# Minimum optical phonon frequency, band gap and effective electron mass of crystals of space group I-4m2 that contain nitrogen

Using PBE in VASP 6.6.1, we calculated the minimum optical phonon frequency, band gap and effective electron mass of 8 crystals of space group I-4m2 that contain nitrogen, and the results are listed below.

```json
[
  {"crystal": "Al2Ga3N5", "min. optical phonon at Γ (cm⁻¹)": 135, "band gap (eV)": 2.30, "electron mass (mₑ)": 0.211},
  {"crystal": "Sc2AlN3", "min. optical phonon at Γ (cm⁻¹)": 175, "band gap (eV)": 2.09, "electron mass (mₑ)": 0.669},
  {"crystal": "Y2GaInN4", "min. optical phonon at Γ (cm⁻¹)": -205, "band gap (eV)": 1.39, "electron mass (mₑ)": 0.207},
  {"crystal": "B3PN2", "min. optical phonon at Γ (cm⁻¹)": 354, "band gap (eV)": 1.33, "electron mass (mₑ)": 0.426},
  {"crystal": "AlB2PN2", "min. optical phonon at Γ (cm⁻¹)": 277, "band gap (eV)": 1.07, "electron mass (mₑ)": 0.358},
  {"crystal": "Y2ScInN4", "min. optical phonon at Γ (cm⁻¹)": -32, "band gap (eV)": 0.83, "electron mass (mₑ)": 0.315},
  {"crystal": "YSc2InN4", "min. optical phonon at Γ (cm⁻¹)": 134, "band gap (eV)": 0.78, "electron mass (mₑ)": 0.307},
  {"crystal": "AlIn2N3", "min. optical phonon at Γ (cm⁻¹)": 103, "band gap (eV)": 0.41, "electron mass (mₑ)": 0.071}
]
```

Of all entries, B3PN2 has the highest minimum optical phonon frequency at 354 cm⁻¹, and Y2GaInN4 has the lowest minimum optical phonon frequency at −205 cm⁻¹. There is a general tendency for the minimum optical phonon frequency to be higher in crystals whose effective electron mass is larger. Counterexample: Y2ScInN4, effective electron mass 0.315 mₑ, minimum optical phonon frequency −32 cm⁻¹, against Al2Ga3N5, effective electron mass 0.211 mₑ, minimum optical phonon frequency 135 cm⁻¹. The effective electron mass is larger for Y2ScInN4, the minimum optical phonon frequency lower. Of the crystals listed, 3 contain yttrium. Their mean minimum optical phonon frequency is −34 cm⁻¹, while the others have a mean of 209 cm⁻¹. A quick reading guide for the phonon table: frequencies listed as negative are imaginary, and any imaginary frequency shows that the structure is unstable in this form.